For 12 crystals of space group P-4m2, we calculated the density and volume per atom with r2SCAN in the unnamed plane-wave code, and the results are gathered in the table below.

```
crystal     density (g/cm³)  volume per atom (Å³)
HfTi3O8                6.14                  10.1
ZrHfO4                 8.25                  11.2
MnTlCuN2               7.08                  16.5
Li4Ag2BiSb             6.33                  18.8
Al3GaIn2P6             3.54                  22.1
ZrTiSe4                5.52                  22.8
GaAgSe2                5.61                  24.8
ZnSnAs2                5.49                  25.3
Zn2TeSe                5.47                  25.6
Cd2TeSe                5.61                  31.9
Hg2TeSe                7.77                  32.5
Tl6BiSb5               7.42                  38.1
```

If we compare the volume per atom with the density, no consistent pattern appears for these crystals. To obtain the density in g/cm³, take the mean atomic mass in u, divide it by the volume per atom in Å³, and multiply by 1.6605. For the volume per atom, the two extremes are Tl6BiSb5, at 38.1 Å³, and HfTi3O8, at 10.1 Å³. For the 3 crystals that contain tellurium, the mean volume per atom comes to 30.0 Å³. The remaining crystals average 21.1 Å³.